Here are 8 phosphorus-doped crystals, and for each one we've got the gap between filled and empty levels, distance to the site's neighbours, substitution energy and change in volume per atom, computed with HSE06 using the unnamed plane-wave code.

| crystal | crystal structure | defect | gap between filled and empty levels (eV) | mean distance to neighbours (Å) | substitution energy (eV) | change in volume (%) |
|---|---|---|---|---|---|---|
| Ba3SnO | Pm-3m | P-doped, cell of 35 atoms | 0.0 | 3.8165 | 0.3 | -1.78 |
| AgSbS | Pnma | P-doped, cell of 24 atoms | 0.0 | 2.4470 | 1.4 | -0.46 |
| TiFe4Si3 | P4/mmm | P-doped, cell of 32 atoms | 0.0 | 2.3331 | 1.9 | -0.24 |
| LiC2O2 | C2/m | P-doped, cell of 50 atoms | 1.9 | 1.5126 | 0.9 | 3.51 |
| ZnGaNO | Pca2_1 | P-doped, cell of 32 atoms | 2.3 | 2.2370 | 1.5 | 3.98 |
| YGaO3 | Pnma | P-doped, cell of 40 atoms | 2.0 | 2.4398 | 8.0 | 4.19 |
| TiO2 | I4_1/amd | P-doped, cell of 30 atoms | 1.9 | 2.3551 | 7.4 | 5.26 |
| LiNbO3 | R-3 | P-doped, cell of 40 atoms | 1.9 | 2.5976 | 6.4 | 7.26 |

Of all the crystals listed, P-doped YGaO3 comes out with the highest substitution energy, 8.0 eV, while P-doped Ba3SnO has the lowest, 0.3 eV. Roughly speaking, crystals with a larger change in volume per atom tend to have a higher substitution energy too. It doesn't hold for P-doped LiNbO3 compared with P-doped YGaO3. Its change in volume per atom is larger (7.26 % against 4.19 %), yet its substitution energy, at 6.4 eV, is lower than that of P-doped YGaO3, at 8.0 eV.

All defects are taken as neutral. Their energies refer to exchanging atoms with the pure elements.